Below you'll find 6 crystals that contain germanium with their band gaps. These are calculated values. The method was DD-PBE0, run in the unnamed code. I took structures that had already been relaxed with r2SCAN. The mean atomic mass column comes straight from the formula, not from any calculation.

```
crystal	mean atomic mass (u)	band gap (eV)
Ti3GeN4O2 (P1)	30	3.9
TiGe3N4O2 (P1)	35	5.0
TiGeN2O (Cc)	33	4.4
Ge2N2O (Cmc2_1)	38	5.3
Hf2SiGeO8 (I-4m2)	49	7.7
HfGeO4 (I4_1/amd)	53	7.0
```

Crystals with a higher mean atomic mass mostly have a larger band gap as well. It is a tendency, not a strict rule. Compare HfGeO4 with Hf2SiGeO8. HfGeO4 has the higher mean atomic mass of the two, 53 u against 49 u. Its band gap is still smaller, 7.0 eV against 7.7 eV. The band gap of Hf2SiGeO8 is the largest here, 7.7 eV. The band gap of Ti3GeN4O2 is the smallest, 3.9 eV.